### Table of density of states near the Fermi level and Fermi velocity for crystals with the Heusler structure that contain tin

These are calculated values, not measured ones: density of states near the Fermi level and Fermi velocity for 11 crystals with the Heusler structure that contain tin, computed with PBEsol using GPAW. The mean atomic mass follows from the formula alone and was not computed.

| crystal | DOS within 0.2 eV of the Fermi level (states/eV per atom) | mean atomic mass (u) | mean Fermi velocity (×10⁵ m/s) |
|---|---|---|---|
| VRh2Sn | 1.490 | 93.9 | 1.76 |
| LuRu2Sn | 1.162 | 124.0 | 2.68 |
| TaCo2Sn | 1.120 | 104.4 | 1.67 |
| CoCu2Sn | 0.788 | 76.2 | 3.86 |
| Ni2AgSn | 0.544 | 86.0 | 6.39 |
| MnRh2Sn | 0.525 | 94.9 | 4.13 |
| ScPt2Sn | 0.511 | 138.5 | 6.32 |
| Au2PdSn | 0.457 | 154.8 | 7.70 |
| LiPdSn2 | 0.456 | 87.7 | 7.77 |
| Au2PtSn | 0.455 | 176.9 | 7.61 |
| Ag2AuSn | 0.277 | 132.9 | 11.00 |

There is a tendency for the density of states near the Fermi level to be lower where the Fermi velocity is higher. VRh2Sn and TaCo2Sn go against this: the Fermi velocity of VRh2Sn is higher (1.76 ×10⁵ m/s against 1.67 ×10⁵ m/s), yet its density of states near the Fermi level is higher (1.490 states/eV per atom against 1.120 states/eV per atom).